### Density and volume per atom computed for crystals that contain lead

For this table I ran Quantum ESPRESSO 7.5 with PBE on 15 crystals that contain lead and took their density and volume per atom from the output. I added the mean atomic mass for comparison, but it comes straight from the formula rather than from the calculations.

| crystal | structure | mean atomic mass (u) | density (g/cm³) | volume per atom (Å³) |
|---|---|---|---|---|
| SrRu2PbO6 | I-42m | 59.30 | 7.9 | 12.512 |
| GaPb3 | Fm-3m | 172.83 | 9.8 | 29.342 |
| SnPbB2O6 | R-3 | 44.35 | 5.9 | 12.483 |
| LiRePb2O6 | Fm-3m | 70.35 | 9.1 | 12.792 |
| Pt3Pb2TeS | R3m | 165.61 | 11.6 | 23.611 |
| Hf2SiPb | Pmn2_1 | 148.07 | 11.6 | 21.231 |
| Ba2TiPbO6 | Amm2 | 62.57 | 6.9 | 15.161 |
| SnPb4Te4Se | R3m | 153.69 | 7.6 | 33.681 |
| TiPbAsN | P3m1 | 86.00 | 7.2 | 19.948 |
| ScPb2BiO6 | Amm2 | 76.43 | 8.4 | 15.177 |
| Li2HgPb | P6_3/mmc | 105.42 | 7.2 | 24.226 |
| Pb4Te2SeS | C2/m | 149.38 | 7.8 | 31.730 |
| Na2PbPN | P4/mmm | 59.63 | 5.0 | 19.865 |
| SrCaPb6 | P4/mmm | 171.36 | 9.1 | 31.440 |
| Pb2Bi | P6/mmm | 207.79 | 10.8 | 31.923 |

With a density of 7.9 g/cm³, SrRu2PbO6 is close to Pb4Te2SeS at 7.8 g/cm³. Their mean atomic masses, though, are 59.30 u and 149.38 u. I see a general trend: a higher density usually comes with a higher mean atomic mass. I'd point out LiRePb2O6 and SnPb4Te4Se as a counterexample. LiRePb2O6 has a density of 9.1 g/cm³ and SnPb4Te4Se one of 7.6 g/cm³, while their mean atomic masses are 70.35 u and 153.69 u, so the mean atomic mass of LiRePb2O6 is lower. SnPb4Te4Se has the heavier atoms, yet it is less dense than LiRePb2O6. This comes from the larger volume per atom, 33.681 Å³ compared with 12.792 Å³. A further case is Hf2SiPb compared with SrCaPb6. With 11.6 g/cm³ against 9.1 g/cm³, Hf2SiPb has a higher density, though its mean atomic mass is lower, at 148.07 u for Hf2SiPb and 171.36 u for SrCaPb6. Although the atoms of SrCaPb6 are heavier than those of Hf2SiPb, each takes up more room (31.440 Å³ against 21.231 Å³), and that is why SrCaPb6 is the less dense of the two.

The volumes here are from PBE, which usually overestimates them slightly and so underestimates the densities. I should add that these calculations say nothing about whether every one of these crystals can be made. Some are known only on paper.